Computed values of the formation energy, density of states near the Fermi level and mean nearest-neighbour distance are given for 10 crystals of space group P3m1. We used LDA within GPAW.

\begin{tabular}{lrrr}
\hline
crystal & formation energy (eV/atom) & DOS within 0.2 eV of the Fermi level (states/eV per atom) & mean nearest-neighbour distance (Å) \\
\hline
Si2Pb & 0.258 & 0.1 & 2.51 \\
Si3Ge2C & 0.337 & 0.1 & 2.14 \\
AlBSbAs & 0.347 & 0.2 & 2.29 \\
InAuTe2 & -0.134 & 0.2 & 2.71 \\
PdIrRuSi6 & -0.404 & 0.4 & 2.42 \\
AlBBiAs & 0.292 & 0.4 & 2.26 \\
GeSnPb2C2 & 1.038 & 0.4 & 2.29 \\
ScCoTeSe & -0.849 & 0.8 & 2.52 \\
Co2NiGe2 & -0.254 & 0.8 & 2.31 \\
VWMoC & 0.181 & 1.0 & 2.30 \\
\hline
\end{tabular}

Crystals with a larger mean nearest-neighbour distance tend to have a lower formation energy. The trend is not strict. Si2Pb and Co2NiGe2 form an exception. Si2Pb leads in mean nearest-neighbour distance, with 2.51 Å against 2.31 Å. Its formation energy is higher nonetheless, with 0.258 eV/atom against −0.254 eV/atom.